Computed mean nearest-neighbour distance and formation energy for a set of crystals of space group I4/mmm

Listed in the table are the mean nearest-neighbour distance and formation energy of 10 crystals of space group I4/mmm, computed with r2SCAN using the VASP 6.6.1 code. Unlike the other columns, the mean atomic mass needs no calculation of this kind, since it is fixed by the formula.

| crystal | mean atomic mass (u) | mean nearest-neighbour distance (Å) | formation energy (eV/atom) |
|---|---|---|---|
| TiAu8 | 180.40 | 2.846 | −0.11 |
| LiAu3 | 149.46 | 2.809 | −0.38 |
| Ta3NbRu4 | 130.00 | 2.713 | −0.34 |
| Ta2Mo5 | 120.24 | 2.746 | −0.15 |
| Ca4CI4 | 75.55 | 2.946 | −1.19 |
| Ag4WO4 | 75.48 | 2.109 | −0.80 |
| MgIn2O4 | 45.42 | 1.956 | −1.74 |
| Sr3Ga2O6 | 45.30 | 2.079 | −2.68 |
| Ca2ZnN2 | 34.71 | 2.059 | −0.89 |
| Al8Co | 30.53 | 2.659 | −0.07 |

A larger mean nearest-neighbour distance and a higher mean atomic mass tend to go together in these crystals, even if not every crystal fits the pattern. Not every pair follows this pattern. Compare Al8Co and MgIn2O4: Al8Co has the larger mean nearest-neighbour distance, 2.659 Å to 1.956 Å, and still its mean atomic mass, 30.53 u, is lower than the 45.42 u of MgIn2O4. At one end of the range is Ca4CI4, whose mean nearest-neighbour distance is largest in the table at 2.946 Å, and at the other end is MgIn2O4, whose mean nearest-neighbour distance is smallest, at 1.956 Å.